## Crystals that contain lanthanum: Young's modulus and formation energy

The following table contains Young's modulus and formation energy for 13 crystals that contain lanthanum. The values were calculated with VASP at the PBEsol level. The mean atomic mass is not a result of the calculations but follows directly from the formula. Whether each of these crystals can actually be made is not shown by such calculations, and some are known only on paper.

```
crystal     structure  mean atomic mass (u)  Young's modulus (GPa)  formation energy (eV/atom)
SrCa4La3        Im-3m                    83                     34                      0.1221
LaMg3           Fm-3m                    53                     67                     -0.1285
La3Pb      Cu3Au type                   156                     63                     -0.4248
La6AlInN2       Fm-3m                   100                    113                     -0.8768
La4As3N         Pm-3m                    99                    115                     -1.2630
K2LaScTe4        C2/m                    97                     44                     -1.3249
LaY2N3          P-3m1                    60                    253                     -1.6959
La3LuS4         Pm-3m                    90                    113                     -2.1029
La2CdSnO6      P2_1/c                    60                    137                     -2.5070
LaTaSi2O8       I-4m2                    42                    194                     -2.9502
La4SeSO4         C2/m                    73                    134                     -3.2074
LaNbO4           C2/c                    49                    144                     -3.2644
NaLaHf2O6      P4/mmm                    61                    227                     -3.3561
```

Among the crystals listed, LaY2N3 has the highest Young's modulus, at 253 GPa, and SrCa4La3 the lowest, at 34 GPa. The Young's modulus is mostly lower where the formation energy is higher. Against this trend, the Young's modulus of LaY2N3 (253 GPa) is higher than that of La4SeSO4 (134 GPa), even though the formation energy of LaY2N3 (-1.6959 eV/atom) is higher than that of La4SeSO4 (-3.2074 eV/atom). Also inconsistent with the tendency are the values for LaMg3 and K2LaScTe4. The Young's modulus of LaMg3 is higher (67 GPa against 44 GPa), even though LaMg3 has the higher formation energy (-0.1285 eV/atom against -1.3249 eV/atom).